Crystals that contain oxygen: band gaps

The table lists the band gaps of 8 crystals that contain oxygen, calculated with PBE in CP2K. Structural relaxation was done separately, with PBEsol. The mean atomic mass column is taken from the formulas rather than computed. As is usual for PBE, the calculated band gaps are likely smaller than measured ones.

| crystal | structure | band gap (eV) | mean atomic mass (u) |
|---|---|---|---|
| Sn9Pb3O16 | C222 | 0.349 | 69 |
| ZrHf2NbO8 | I-42m | 0.000 | 56 |
| LaLuZr2O7 | Imma | 3.074 | 55 |
| Cd3CuSn2O8 | Pm | 0.525 | 55 |
| Sc2RuBiO6 | R3 | 0.000 | 50 |
| Sc2CoSnO6 | P-6m2 | 0.000 | 36 |
| NaNbO3 | R3m | 2.362 | 33 |
| NaMn3CrO8 | P-1 | 0.210 | 28 |

No clear link between band gap and mean atomic mass appears in these data.